## Calculated band gap on the k-point mesh and maximum atomic spin moment of crystals that contain oxygen

The table below holds the band gap on the k-point mesh and maximum atomic spin moment of 11 crystals that contain oxygen, obtained from r2SCAN calculations performed in VASP. The crystal structures were relaxed beforehand with PBE+U. Zero stands for any gap under 0.1 eV.

```
crystal      structure  gap on the k-point mesh (eV)  max. spin moment of an atom (μB)
Na3Mn2SbO6        C2/m                          1.12                              4.52
KLi7Mn2O6         C2/m                          0.75                              4.30
TaFeO4          I4_1md                          1.70                              4.11
Li5V4FeO10        R-3m                          0.00                              4.11
Ca5Fe4NO13          Pm                          0.00                              4.00
Mn2AgBiO6         Cmmm                          0.00                              3.21
K2V4MnO13         I4mm                          0.96                              2.50
NbCrBi3O9         P2_1                          0.41                              2.10
Ga2Ni2O5      P6_3/mmc                          0.00                              1.63
Sr4Sc2Ni2O9       Fmmm                          0.93                              1.38
VZn3B2O8        Pmc2_1                          1.03                              1.05
```

The maximum atomic spin moment varies without a discernible dependence on the band gap on the k-point mesh.